The maximum atomic spin moment and degree of spin polarisation near the Fermi level shown here for 10 crystals of three elements were not measured but calculated, with vdW-DF2 as implemented in SIESTA 5.4.2. The atomic positions and cell shapes were taken from an earlier relaxation with PBEsol.

| crystal | max. spin moment of an atom (μB) | degree of spin polarisation (%) |
|---|---|---|
| Fe2CoNi (Pmmm) | 2.570 | 58.0 |
| KVTe2 (R3m) | 2.345 | 96.3 |
| KVS2 (R3m) | 2.024 | 100.0 |
| Co3Ni2Ru (P3m1) | 1.659 | 49.9 |
| Co3Cu3Bi2 (Amm2) | 1.457 | 63.0 |
| FeNiB2 (Amm2) | 1.186 | 12.6 |
| Mn3SnC (Pm-3m) | 1.050 | 38.5 |
| Al2Co3Cu3 (Amm2) | 0.943 | 50.1 |
| VW3N4 (P3m1) | 0.463 | 10.4 |
| LaRu3Pb2 (P6/mmm) | 0.115 | 8.4 |

A tendency was apparent for the maximum atomic spin moment to be larger in crystals whose degree of spin polarisation near the Fermi level was higher. A comparison of KVS2 and Fe2CoNi gave a contrary result: KVS2 had a higher degree of spin polarisation near the Fermi level (100.0 %, against 58.0 % for Fe2CoNi), but its maximum atomic spin moment was smaller (2.024 μB, against 2.570 μB). Separating the 3 crystals that contain vanadium from the others gave a mean degree of spin polarisation near the Fermi level of 68.9 % for the former and 40.1 % for the latter. The degree of spin polarisation near the Fermi level was highest for KVS2, at 100.0 %, and lowest for LaRu3Pb2, at 8.4 %.